**Crystals of space group P-4m2, calculated volume per atom and band gap**

Below are volume per atom and band gap of 10 crystals of space group P-4m2. All values were calculated with LDA in ABINIT.

| crystal | volume per atom (Å³) | band gap (eV) |
|---|---|---|
| In2SbAs | 30.332 | 0.000 |
| YGaP2 | 24.373 | 0.000 |
| GaIn3P4 | 23.327 | 0.736 |
| GeSnPb2 | 33.701 | 0.000 |
| ZnCdSe2 | 24.219 | 0.684 |
| InAlN2 | 12.398 | 1.326 |
| Zn2TeS | 22.535 | 0.880 |
| YGaN2 | 14.058 | 0.436 |
| Li2AlGaC2 | 9.530 | 0.916 |
| GaInSb2 | 30.516 | 0.000 |

The band gap and the volume per atom tend to move in opposite directions: a larger band gap mostly comes with a smaller volume per atom. An exception: GaIn3P4 has a larger band gap than YGaN2 (0.736 eV against 0.436 eV), while its volume per atom is larger (23.327 Å³ against 14.058 Å³).